The lattice parameter a and density of crystals of space group P4_2/ncm

The lattice parameter a and density of 8 crystals of space group P4_2/ncm are shown below. They were computed with VASP at the PBE+D3(BJ) level.

```
crystal  a (Å)  density (g/cm³)
KH2N      4.96            1.833
NaH2N     4.31            1.759
AuCl      4.28            7.841
AuI       4.27            8.563
AuBr      4.20            8.422
AgH2N     4.00            5.714
CuCl      3.86            3.911
LiH2N     3.56            1.369
```

These crystals show no clear trend in the density with the lattice parameter a.